### Crystals that contain titanium: mean nearest-neighbour distances

Using the unnamed code and the PBEsol method, we computed the mean nearest-neighbour distances for 6 crystals that contain titanium, and the table gathers them in one place. The mean atomic mass in the table is not a result of the calculations. It follows directly from the chemical formula.

<table>
<tr><th>crystal</th><th>mean atomic mass (u)</th><th>mean nearest-neighbour distance (Å)</th></tr>
<tr><td>ZrTiN2 (C2)</td><td>42</td><td>2.14</td></tr>
<tr><td>TiCu2Mo (P-6m2)</td><td>68</td><td>2.64</td></tr>
<tr><td>ZrTi3Re8 (P3m1)</td><td>144</td><td>2.68</td></tr>
<tr><td>TiMo2CN2 (P-6m2)</td><td>47</td><td>2.15</td></tr>
<tr><td>HfTi3Se8 (P1)</td><td>79</td><td>2.52</td></tr>
<tr><td>Ti3AlB (Pm-3m)</td><td>36</td><td>2.29</td></tr>
</table>

The largest mean nearest-neighbour distance belongs to ZrTi3Re8 (2.68 Å), while ZrTiN2 has the smallest (2.14 Å). Crystals with a higher mean atomic mass tend to have a larger mean nearest-neighbour distance as well. The tendency does not hold everywhere. Compared with Ti3AlB, ZrTiN2 has a higher mean atomic mass (42 u against 36 u) but a smaller mean nearest-neighbour distance (2.14 Å against 2.29 Å).